### Crystals that contain arsenic: computed mean nearest-neighbour distance and isotopically pure lattice thermal conductivity at 300 K

The calculations covered 11 crystals that contain arsenic. They were done in the unnamed plane-wave code with r2SCAN. The table records the mean nearest-neighbour distance and isotopically pure lattice thermal conductivity at 300 K for each.

```
crystal             mean nearest-neighbour distance (Å)  lattice thermal conductivity at 300 K, single isotopes (W/(m K))
In4Sb3As (P-43m)                                  2.744                                                              12.0
GaIn2SbAs2 (I-4m2)                                2.610                                                              10.1
Ga2SbAs (P3m1)                                    2.512                                                              19.0
Ga3AlAs4 (P3m1)                                   2.452                                                              35.9
Al5SbAs3P (R3m)                                   2.452                                                              38.5
CuGeAsTe (R3m)                                    2.438                                                              12.6
Ga7Sb2As2P3 (R3m)                                 2.433                                                              19.7
Ga6SbAs3P2 (P3m1)                                 2.429                                                              24.2
Al3AsP2 (P-4m2)                                   2.392                                                              49.1
AlGa5As2P4 (P3m1)                                 2.351                                                              28.3
B3SbAsP (P3m1)                                    2.040                                                             179.4
```

We saw a tendency in the table. Where the mean nearest-neighbour distance was larger, the isotopically pure lattice thermal conductivity at 300 K was mostly lower. Al5SbAs3P went against this. Its mean nearest-neighbour distance was larger than that of Ga6SbAs3P2 (2.452 Å against 2.429 Å). Yet its isotopically pure lattice thermal conductivity at 300 K was higher: 38.5 W/(m K) against 24.2 W/(m K).

Ga3AlAs4 was another exception. Its mean nearest-neighbour distance was larger than that of Ga7Sb2As2P3 (2.452 Å against 2.433 Å). Yet its isotopically pure lattice thermal conductivity at 300 K was higher than that of Ga7Sb2As2P3 (35.9 W/(m K) against 19.7 W/(m K)). The isotopically pure lattice thermal conductivity at 300 K ranged from 10.1 W/(m K) for GaIn2SbAs2 to 179.4 W/(m K) for B3SbAsP.